This table holds calculated values of formation energy, elastic constant C11, density of states near the Fermi level and Debye temperature for 9 crystals of two elements. The calculations used PBEsol and were run in VASP 6.6.1.

| crystal | structure | formation energy (eV/atom) | C11 (GPa) | DOS within 0.2 eV of the Fermi level (states/eV per atom) | elastic Debye temperature (K) |
|---|---|---|---|---|---|
| AgRu3 | I4/mmm | 0.538 | 393.8 | 1.3 | 453 |
| TiMo2 | cubic Laves | 0.012 | 280.5 | 0.6 | 380 |
| MoP | I4_1md | -0.714 | 406.4 | 0.6 | 553 |
| Nb3W5 | R32 | 0.076 | 360.9 | 0.8 | 300 |
| Ru3Sb | Cu3Au type | 0.293 | 329.2 | 1.7 | 342 |
| Na2Zn | I4/mcm | 0.065 | 23.3 | 0.4 | 229 |
| Au3Pb | Cu3Au type | 0.082 | 120.4 | 0.3 | 72 |
| LaIr2 | cubic Laves | -0.702 | 271.4 | 0.6 | 273 |
| TiFe | CsCl type | -0.480 | 417.7 | 0.3 | 550 |

The Debye temperature spans from 72 K for Au3Pb to 553 K for MoP. The table shows a tendency for the elastic constant C11 to rise along with the Debye temperature. Compare TiMo2 and Nb3W5: the Debye temperature is 380 K for TiMo2 and 300 K for Nb3W5, while the elastic constant C11 is 280.5 GPa and 360.9 GPa. Against the tendency, the elastic constant C11 of TiMo2 is lower.